### Calculated change in volume per atom and distance to the site's neighbours of point defects in crystals that contain germanium

The table below lists the change in volume per atom and distance to the site's neighbours of 10 point defects in crystals that contain germanium, as calculated with PET-MAD-S 1.6 in UPET.

\begin{tabular}{lrrrr}
\hline
crystal & crystal structure & defect & change in volume (\%) & mean distance to neighbours (Å) \\
\hline
Al6Ge5 & R-3c & Si-doped, cell of 44 atoms & -0.19 & 2.5399 \\
Si3Ge4 & R3m & Sn-doped, cell of 42 atoms & 1.23 & 2.5648 \\
Si7Ge3 & Cm & Sb-doped, cell of 30 atoms & 1.55 & 2.5745 \\
Si8GeC7 & Pm & 7.14\% B & 1.30 & 1.9579 \\
Si2Ge3 & R3m & Sb-doped, cell of 30 atoms & 1.76 & 2.5819 \\
Si2Ge3Sn7 & P3m1 & 4.76\% Ga & -1.35 & 2.6068 \\
Ti2SiGe & P2\_1/m & Ta-doped, cell of 32 atoms & -0.03 & 2.6516 \\
ZnGeAs2 & I-42d & Ga-doped, cell of 40 atoms & -0.20 & 2.4479 \\
Si9Ge5 & C2 & 11.1\% Mg & 3.92 & 2.5793 \\
Si5GeC4 & I-4m2 & 12.5\% P & 5.81 & 2.2140 \\
\hline
\end{tabular}

No clear tendency links the change in volume per atom with the distance to the site's neighbours in this set of crystals. Of the crystals in the table, Ta-doped Ti2SiGe has the largest distance to the site's neighbours, at 2.6516 Å, and Si8GeC7 with 7.14% B the smallest, at 1.9579 Å.